This report covers 11 films that contain silver. For each of them I calculated the density of states near the Fermi level, work function and surface energy with PBE in SIESTA, and the table gives the values.

| crystal | crystal structure | film | DOS within 0.2 eV of the Fermi level (states/eV per atom) | work function (eV) | surface energy (J/m²) |
|---|---|---|---|---|---|
| LiAgH3(11-20) | R3c | 10.0 Å | 0.065 | 4.3 | 0.3 |
| Ca2Ag7(001) | Cmcm | 7.1 Å | 0.312 | 3.8 | 0.9 |
| Mg2Ag5(001) | C2/m | 19.8 Å | 0.273 | 3.6 | 1.1 |
| TiTaAl3Ag(010) | Amm2 | 4.0 Å | 1.098 | 3.7 | 1.8 |
| Co2CuAg(110) | P4mm | 7.6 Å | 0.715 | 4.3 | 1.6 |
| AgW2(010) | Fmmm | 6.6 Å | 0.798 | 4.4 | 2.2 |
| AlAg(11-20) | WC type | 5.9 Å | 0.336 | 3.9 | 1.0 |
| TaCo2Ag(110) | Heusler | 6.4 Å | 0.900 | 4.5 | 2.2 |
| TiAg(100) | P4/nmm | 5.8 Å | 1.090 | 3.2 | 1.7 |
| CoCu2Ag(110) | P4/mmm | 5.7 Å | 0.817 | 4.2 | 1.6 |
| AlCuAg(11-20) | R3m | 4.3 Å | 0.635 | 4.2 | 1.3 |

On the whole, a higher density of states near the Fermi level is mostly found in the crystals whose surface energy is higher. The trend does not hold for AgW2(010) and TiAg(100). Although the surface energy of AgW2(010) is higher (2.2 J/m² compared with 1.7 J/m²), its density of states near the Fermi level of 0.798 states/eV per atom is lower than the 1.090 states/eV per atom of TiAg(100). The 3 crystals that contain cobalt have a mean surface energy of 1.8 J/m², while the others average 1.3 J/m².